A survey of minimum direct gap, effective electron mass and elastic constant C44 in crystals that contain yttrium

The 8 crystals that contain yttrium in the table below are compared by their minimum direct gap, effective electron mass and elastic constant C44. Every entry is a calculated value, obtained with r2SCAN+D3(BJ) as implemented in the unnamed code.

```json
[
  {"crystal": "YSc2AlN4", "structure": "I4/mmm", "minimum direct gap (eV)": 0.747, "electron mass (mₑ)": 0.3, "C44 (GPa)": 157.2},
  {"crystal": "YTlO3", "structure": "R32", "minimum direct gap (eV)": 1.779, "electron mass (mₑ)": 0.3, "C44 (GPa)": 40.7},
  {"crystal": "YScAlN3", "structure": "P3m1", "minimum direct gap (eV)": 1.901, "electron mass (mₑ)": 0.3, "C44 (GPa)": 132.3},
  {"crystal": "YSc2GaN4", "structure": "I4/mmm", "minimum direct gap (eV)": 0.886, "electron mass (mₑ)": 0.3, "C44 (GPa)": 139.1},
  {"crystal": "YInO3", "structure": "R32", "minimum direct gap (eV)": 3.460, "electron mass (mₑ)": 0.3, "C44 (GPa)": 65.0},
  {"crystal": "YSc2InN4", "structure": "I4/mmm", "minimum direct gap (eV)": 1.056, "electron mass (mₑ)": 0.4, "C44 (GPa)": 136.9},
  {"crystal": "YScGaN3", "structure": "P3m1", "minimum direct gap (eV)": 2.185, "electron mass (mₑ)": 0.4, "C44 (GPa)": 90.0},
  {"crystal": "YScInN3", "structure": "P3m1", "minimum direct gap (eV)": 2.393, "electron mass (mₑ)": 0.5, "C44 (GPa)": 98.7}
]
```

The elastic constant C44 ranges from 40.7 GPa for YTlO3 to 157.2 GPa for YSc2AlN4. Where the minimum direct gap is larger, the elastic constant C44 is generally lower. One departure from the rule concerns YScInN3 and YTlO3. Although YScInN3 has the larger minimum direct gap (2.393 eV, compared with 1.779 eV), its elastic constant C44 of 98.7 GPa is higher than the 40.7 GPa of YTlO3. Replacing one element by its heavier neighbours in the same group lowers the elastic constant C44 each time: YSc2AlN4 157.2 GPa, YSc2GaN4 139.1 GPa, YSc2InN4 136.9 GPa.